Effective hole mass and effective electron mass of sheets that contain selenium

Listed here are 14 sheets that contain selenium with their effective hole mass and effective electron mass, calculated with r2SCAN+rVV10 in VASP. The structures used here had been relaxed with PBE+D3(BJ).

```
crystal	form	hole mass (mₑ)	electron mass (mₑ)
BiSbTe2Se	2 layers	0.895	0.126
Sn2SeS3	3 layers	0.536	0.374
Bi2TeSe2	3 layers	0.297	0.106
WMoSe4	2 layers	1.190	0.696
Hf3TeSe5	2 layers	0.185	0.333
GaIn5Te2Se4	2 layers	1.440	0.159
GaInTeSe	2 layers	0.246	0.143
Ta2Se5	2 layers	0.513	0.369
Ga2InSe2S	2 layers	4.100	0.185
MoSeS	single layer	0.639	0.528
WSeS	3 layers	0.959	0.590
ZrHf3Se8	2 layers	0.196	0.348
Sb2TeSeS	2 layers	0.757	0.126
PtSnSe3S	2 layers	0.418	0.939
```

The effective hole mass and the effective electron mass show no clear relation in this table. The effective electron mass is largest for PtSnSe3S and smallest for Bi2TeSe2. Crystals that contain tellurium (6 of them) have a mean effective electron mass of 0.166 mₑ, compared with 0.504 mₑ for the others.